Crystals of space group Cm and their effective electron mass, formation energy and volume per atom

The table contains 13 crystals of space group Cm. For each crystal it shows the effective electron mass, formation energy and volume per atom, calculated with PBEsol in VASP.

```json
[
  {"crystal": "AlB3PN3", "electron mass (mₑ)": 0.73, "formation energy (eV/atom)": -0.7054, "volume per atom (Å³)": 9.87},
  {"crystal": "Mg3In2GeO8", "electron mass (mₑ)": 0.27, "formation energy (eV/atom)": -2.1794, "volume per atom (Å³)": 11.74},
  {"crystal": "MgVAsO6", "electron mass (mₑ)": 2.89, "formation energy (eV/atom)": -2.0471, "volume per atom (Å³)": 12.44},
  {"crystal": "LaScTaNbO8", "electron mass (mₑ)": 1.69, "formation energy (eV/atom)": -3.1848, "volume per atom (Å³)": 13.26},
  {"crystal": "Zn4Te2SeS", "electron mass (mₑ)": 0.10, "formation energy (eV/atom)": -0.5185, "volume per atom (Å³)": 24.31},
  {"crystal": "Cd5SnSeS5", "electron mass (mₑ)": 0.35, "formation energy (eV/atom)": -0.5317, "volume per atom (Å³)": 25.52},
  {"crystal": "Mg3CdSe4", "electron mass (mₑ)": 0.16, "formation energy (eV/atom)": -1.0530, "volume per atom (Å³)": 26.66},
  {"crystal": "Zn3In3As2PTe3", "electron mass (mₑ)": 0.03, "formation energy (eV/atom)": -0.2902, "volume per atom (Å³)": 27.63},
  {"crystal": "Cd5PbSe4S2", "electron mass (mₑ)": 0.20, "formation energy (eV/atom)": -0.5111, "volume per atom (Å³)": 28.49},
  {"crystal": "Cd3PbSe2S2", "electron mass (mₑ)": 0.29, "formation energy (eV/atom)": -0.4662, "volume per atom (Å³)": 28.52},
  {"crystal": "KAgCl2", "electron mass (mₑ)": 0.40, "formation energy (eV/atom)": -1.0941, "volume per atom (Å³)": 31.81},
  {"crystal": "Mg2Cd4Te5Se", "electron mass (mₑ)": 0.10, "formation energy (eV/atom)": -0.5539, "volume per atom (Å³)": 32.83},
  {"crystal": "MgCd2HgTe4", "electron mass (mₑ)": 0.06, "formation energy (eV/atom)": -0.4246, "volume per atom (Å³)": 34.11}
]
```

Among these crystals, the effective electron mass ranges from 0.03 mₑ for Zn3In3As2PTe3 to 2.89 mₑ for MgVAsO6. The effective electron mass and the formation energy tend to move in opposite directions: a larger effective electron mass usually goes with a lower formation energy. The tendency does not hold for AlB3PN3 and Mg3In2GeO8. For AlB3PN3, the effective electron mass is 0.73 mₑ and the formation energy is −0.7054 eV/atom. For Mg3In2GeO8, they are 0.27 mₑ and −2.1794 eV/atom. So AlB3PN3 has the larger effective electron mass but the higher formation energy. Averaged over the 3 crystals that contain oxygen, the effective electron mass is 1.62 mₑ. Averaged over the rest, it is 0.24 mₑ.